### Calculated minimum direct gaps of crystals that contain nitrogen

We calculate the minimum direct gaps of 9 crystals that contain nitrogen with PBE+D3(BJ), using SIESTA, and collect the values in the table below. A relaxation with PBEsol precedes these calculations and supplies the crystal structures. The mean atomic mass in the table follows from the formula and is not a calculated result.

\begin{tabular}{lrr}
\hline
crystal & minimum direct gap (eV) & mean atomic mass (u) \\
\hline
Si5GeN8 (Pm) & 4.24 & 23.22 \\
GaAl3N4 (P3m1) & 3.51 & 25.84 \\
Al7InN8 (P4/mmm) & 3.60 & 25.98 \\
Si2GeN4 (P2\_1/m) & 3.80 & 26.40 \\
SiGeN2O (P2\_1) & 3.81 & 28.95 \\
Si3Ge3N8 (C2) & 3.21 & 29.59 \\
GaAlN2 (P4/mmm) & 2.25 & 31.18 \\
SiGeSnN4 (P2\_1/m) & 1.90 & 39.35 \\
SrSe2C2N2 (C2/c) & 3.44 & 42.51 \\
\hline
\end{tabular}

The table shows a tendency for the minimum direct gap to decrease as the mean atomic mass increases. The tendency does not hold between SiGeN2O and GaAl3N4: the mean atomic mass is 28.95 u for SiGeN2O and 25.84 u for GaAl3N4, but the minimum direct gap is 3.81 eV for SiGeN2O and 3.51 eV for GaAl3N4, so SiGeN2O has the larger minimum direct gap. SiGeSnN4 marks the lower end of the minimum direct gap values with 1.90 eV, and Si5GeN8 the upper end with 4.24 eV.